Crystals that contain oxygen: minimum direct gap and formation energy

The 10 crystals that contain oxygen in this table are compared by minimum direct gap and formation energy. The calculations used PBEsol and were run in GPAW.

```
crystal    structure  minimum direct gap (eV)  formation energy (eV/atom)
GeSnO4         P-4m2                      0.9                      -1.489
Zn3TeO6           R3                      1.2                      -1.343
NbSn2SbO6       Amm2                      1.3                      -1.694
AlBiO4        P3_121                      1.3                      -1.499
TiZnO3          Imma                      1.9                      -2.364
CdTiO3          Pnma                      2.2                      -2.297
Ca2ZrTiO6       I4/m                      2.9                      -3.265
SrZr2SnO6       Pmm2                      3.0                      -2.937
SrZrO3          Cmcm                      3.6                      -3.386
TiSi2O6           C2                      4.3                      -2.835
```

No crystal in the table exceeds the minimum direct gap of TiSi2O6, which is 4.3 eV, and none falls below that of GeSnO4, which is 0.9 eV. Crystals with a larger minimum direct gap tend to have a lower formation energy.

The tendency does not hold for TiSi2O6 and Ca2ZrTiO6. The minimum direct gap of TiSi2O6, 4.3 eV, is larger than that of Ca2ZrTiO6, 2.9 eV, but its formation energy, -2.835 eV/atom, is higher than the -3.265 eV/atom of Ca2ZrTiO6. Averaged over the 3 crystals that contain zirconium, the minimum direct gap is 3.2 eV, compared with 1.9 eV for the rest.